For 14 crystals that contain antimony, the table gives the band gaps as calculated with PBEsol0 in VASP. The geometries come from an earlier relaxation with PBE. Unlike the other columns, the mean atomic mass is fixed by the chemical formula.

| crystal | structure | mean atomic mass (u) | band gap (eV) |
|---|---|---|---|
| KSbN2O8 | R-3 | 26.41 | 4.528 |
| PbSbPO6 | P312 | 50.66 | 4.483 |
| PbSbAsO6 | P312 | 55.54 | 3.840 |
| Al4SbAs2P | Pm | 51.31 | 2.086 |
| Al4SbAsP2 | Pmm2 | 45.82 | 1.922 |
| CuSbSe2 | Pnma | 85.81 | 1.844 |
| Al3Ga3Sb3As2P | P31m | 69.68 | 1.500 |
| Al3Ga3Sb3As2P | P31c | 69.68 | 1.498 |
| Al4B2Sb4AsP | P3m1 | 60.21 | 1.171 |
| Al3GaIn2Sb6 | P3m1 | 92.57 | 1.130 |
| In6SbAs2P3 | P31m | 87.79 | 0.989 |
| AlGaInSb3 | P3m1 | 96.13 | 0.985 |
| Al4In2Sb4AsP | P3m1 | 77.54 | 0.747 |
| AlGaIn6Sb4As4 | Pm | 98.27 | 0.658 |

A higher mean atomic mass generally goes with a smaller band gap. Compare CuSbSe2 with Al4B2Sb4AsP: the mean atomic mass is 85.81 u and 60.21 u, so CuSbSe2 has the higher mean atomic mass. The band gap of CuSbSe2 (1.844 eV) is nevertheless larger than that of Al4B2Sb4AsP (1.171 eV). The band gap ranges from 0.658 eV for AlGaIn6Sb4As4 to 4.528 eV for KSbN2O8.